Results for crystals of space group P1: effective electron mass and minimum direct gap

For 6 crystals of space group P1, the table gives the effective electron mass and minimum direct gap as calculated with PBEsol in SIESTA. All structures used here had previously been relaxed with PBE.

| crystal | electron mass (mₑ) | minimum direct gap (eV) |
|---|---|---|
| Zr2N2O | 0.9 | 1.849 |
| Al3Ga2CuO8 | 0.6 | 0.610 |
| Sc2Al3CuO8 | 0.5 | 2.125 |
| SiGe3Sn4N8 | 0.5 | 1.508 |
| Al5InWO12 | 2.8 | 2.912 |
| Mg4SiGe3N8 | 0.3 | 2.570 |

At the extremes of effective electron mass stand Al5InWO12 with 2.8 mₑ and Mg4SiGe3N8 with 0.3 mₑ. Across these crystals, the minimum direct gap gives no clear indication of the effective electron mass.